### Computed volume per atom and formation energy, crystals of space group Immm

For 12 crystals of space group Immm, the table shows volume per atom and formation energy. These are results of PBE calculations run in VASP 6.6.1. The column of mean atomic mass needs no calculation, only the formula.

\begin{tabular}{lrrr}
\hline
crystal & volume per atom (Å³) & formation energy (eV/atom) & mean atomic mass (u) \\
\hline
YSbSe3 & 27.5 & -0.793 & 89.52 \\
AlIn5As6 & 24.5 & 0.089 & 87.55 \\
Sc6Cr2In & 21.6 & 0.008 & 54.28 \\
DyMn6In6 & 18.7 & 0.058 & 90.85 \\
Er7Tm2V10Ge10 & 18.7 & -0.479 & 94.63 \\
Dy2LuFe4Ge4 & 17.1 & -0.481 & 92.17 \\
HoMn6Al6 & 14.5 & -0.251 & 50.50 \\
Na3Ag2F5 & 14.3 & -2.004 & 37.97 \\
TbAl6Fe6 & 14.1 & -0.380 & 50.45 \\
ZrHf2O6 & 11.0 & -3.449 & 60.47 \\
ZrTi4N5 & 10.2 & -1.702 & 35.27 \\
Ti3SiO8 & 10.0 & -2.892 & 24.97 \\
\hline
\end{tabular}

The formation energy ranges from -3.449 eV/atom for ZrHf2O6 to 0.089 eV/atom for AlIn5As6. A larger volume per atom tends to go with a higher formation energy, though not in every case. YSbSe3 and HoMn6Al6 are an exception. The volume per atom of YSbSe3, 27.5 Å³, exceeds that of HoMn6Al6, 14.5 Å³, yet the formation energy of YSbSe3 is lower: -0.793 eV/atom against -0.251 eV/atom. Dy2LuFe4Ge4 is another exception. It has the larger volume per atom (17.1 Å³ against 14.1 Å³ for TbAl6Fe6), yet its formation energy is lower, at -0.481 eV/atom against -0.380 eV/atom. HoMn6Al6 and Na3Ag2F5 have nearly the same volume per atom (14.5 Å³ and 14.3 Å³) but clearly different formation energy: -0.251 eV/atom against -2.004 eV/atom. Mean formation energy: 0.052 eV/atom for the 3 crystals that contain indium, -1.381 eV/atom for the rest.